For 10 point defects in crystals that contain silicon, density of states near the Fermi level and outward shift of the neighbours were calculated with LDA using GPAW. The results are given below.

| crystal | crystal structure | defect | DOS within 0.4 eV of the Fermi level (states/eV per atom) | mean outward shift of neighbours (Å) |
|---|---|---|---|---|
| Si3Ge2C | P3m1 | Ge vacancy (site 1 of 2), cell of 23 atoms | 0.244 | −0.473 |
| Si2Ge5C | P3m1 | C-on-Si antisite (next to 4 Ge), −0.5% biaxial strain in the (0001) plane, cell of 32 atoms | 0.130 | −0.266 |
| NiSi2 | fluorite | Ni vacancy, cell of 23 atoms | 0.283 | −0.091 |
| HfTi3Si8 | C222 | Ti vacancy (site 1 of 2), cell of 23 atoms | 0.439 | −0.043 |
| NbW2MoSi8 | P2/m | W vacancy (site 1 of 2), cell of 23 atoms | 0.257 | −0.036 |
| ZnSiAsP | R3m | As-on-P antisite, cell of 28 atoms | 0.099 | 0.071 |
| NbSiC2 | P6_3mc | Nb vacancy, cell of 31 atoms | 0.284 | 0.093 |
| CoSi2 | fluorite | Si-on-Co antisite, cell of 24 atoms | 0.245 | 0.144 |
| CdSiP2 | P3m1 | Cd-on-P antisite (next to 1 Cd and 3 Si), cell of 36 atoms | 0.289 | 0.184 |
| Si2GeC | Cm | Si-on-C antisite (site 3 of 3), cell of 36 atoms | 0.121 | 0.288 |

From these data, no systematic connection between density of states near the Fermi level and outward shift of the neighbours can be stated. A close match in density of states near the Fermi level between the Ge vacancy in Si3Ge2C and the Si-on-Co antisite in CoSi2 (0.244 states/eV per atom, 0.245 states/eV per atom) is accompanied by a clear difference in outward shift of the neighbours (−0.473 Å, 0.144 Å).